## Point defects in crystals that contain vanadium: defect formation energy, outward shift of the neighbours and maximum shift of a host atom

For 9 point defects in crystals that contain vanadium we have calculated the defect formation energy, outward shift of the neighbours and maximum shift of a host atom with SevenNet-0, using SevenNet, and the results are collected in the following table.

| crystal | crystal structure | defect | defect formation energy (eV) | mean outward shift of neighbours (Å) | max. shift of a host atom (Å) |
|---|---|---|---|---|---|
| VPt3 | Cu3Au type | V vacancy, cell of 31 atoms | 0.268 | 0.01 | 0.01 |
| VPtSi | half-Heusler | Si vacancy, cell of 23 atoms | 2.438 | −0.02 | 0.02 |
| TaV4Mo | F-43m | V-on-Ta antisite, cell of 24 atoms | 0.973 | −0.03 | 0.04 |
| ZrV2 | cubic Laves | V-on-Zr antisite, cell of 24 atoms | 0.552 | −0.09 | 0.13 |
| Ta3Nb4VN8 | Cm | Nb vacancy (site 2 of 4), cell of 31 atoms | 2.034 | 0.06 | 0.14 |
| TaNbVN3 | P-6 | V-on-Ta antisite, cell of 36 atoms | 0.340 | −0.01 | 0.16 |
| VGaC2 | R3m | V-on-Ga antisite, cell of 28 atoms | −1.578 | −0.15 | 0.16 |
| VCoSi | I-4m2 | Co vacancy, −1% biaxial strain in the (001) plane, cell of 23 atoms | 1.024 | −0.12 | 0.35 |
| V2CoNiSi2 | P-4m2 | Co vacancy, cell of 23 atoms | 0.931 | −0.15 | 0.41 |

Between the outward shift of the neighbours and the defect formation energy no clear relation can be seen in this table. Of all the crystals in the table, the Si vacancy in VPtSi has the highest defect formation energy, 2.438 eV, and the V-on-Ga antisite in VGaC2 the lowest, −1.578 eV. Averaged over the 3 crystals that contain silicon, the defect formation energy comes to 1.464 eV, compared with 0.431 eV for the rest.